This section collects minimum direct gap and ionisation energy for 8 films with (100) faces. The values are results of LDA calculations carried out with VASP. Structural relaxation had been done separately, with PBE, prior to the calculations reported here.

\begin{tabular}{lrrrr}
\hline
crystal & crystal structure & film & minimum direct gap (eV) & ionisation energy (eV) \\
\hline
Al2O3(100) & C2/m & 11.6 Å & 4.281 & 7.3 \\
Y2ScInN4(100) & I-4m2 & 4.8 Å & 0.983 & 3.8 \\
YScAlN3(100) & C2/m & 14.4 Å & 0.919 & 3.6 \\
TiO2(100) & P4\_2/mnm & 9.3 Å & 2.325 & 8.0 \\
AlIn2As3(100) & I-4m2 & 8.5 Å & 0.893 & 5.2 \\
ZrO2(100) & P4\_2/nmc & 5.4 Å & 2.590 & 5.3 \\
Al2SeS(100) & Pmn2\_1 & 9.4 Å & 1.240 & 5.4 \\
NaAuO2(100) & C2/m & 6.0 Å & 1.343 & 6.0 \\
\hline
\end{tabular}

The ionisation energy and the minimum direct gap tend to rise together: a higher ionisation energy usually comes with a larger minimum direct gap. Against this trend, NaAuO2(100) has a higher ionisation energy than ZrO2(100) (6.0 eV versus 5.3 eV), and still the minimum direct gap of NaAuO2(100) is smaller: 1.343 eV against 2.590 eV.